**Crystals of space group P312: lattice parameter a and formation energy**

For each of 10 crystals of space group P312, the file records the lattice parameter a and formation energy as calculated with PBE using CP2K.

| crystal | a (Å) | formation energy (eV/atom) |
|---|---|---|
| BaGaAgF6 | 5.88 | -2.68 |
| BaNaGaF6 | 5.67 | -3.10 |
| LaZrTaO6 | 5.43 | -3.29 |
| BaLiGaF6 | 5.33 | -3.15 |
| LaTiTaO6 | 5.24 | -3.20 |
| LiNiIO6 | 5.04 | -0.48 |
| TiNbAl10 | 4.99 | -0.20 |
| TaAl10W | 4.95 | -0.16 |
| LiNiBrO6 | 4.86 | -0.27 |
| LiNiClO6 | 4.70 | -0.19 |

Of the crystals listed, LiNiClO6 has the smallest lattice parameter a (4.70 Å) and BaGaAgF6 the largest (5.88 Å). Sorting the table by lattice parameter a shows that the formation energy is mostly lower where the lattice parameter a is larger, though not in every case. BaGaAgF6 and LaTiTaO6 go against this tendency. The lattice parameter a of BaGaAgF6 is larger (5.88 Å compared with 5.24 Å), but its formation energy, at -2.68 eV/atom, is higher than the -3.20 eV/atom of LaTiTaO6. The entries LiNiClO6 4.70 Å, LiNiBrO6 4.86 Å, LiNiIO6 5.04 Å differ in a single element, taken from successive rows of one group. Going down the group, the lattice parameter a increases each time. Taking only the 3 crystals that contain fluorine, the mean lattice parameter a comes to 5.63 Å. The other crystals give a mean of 5.03 Å.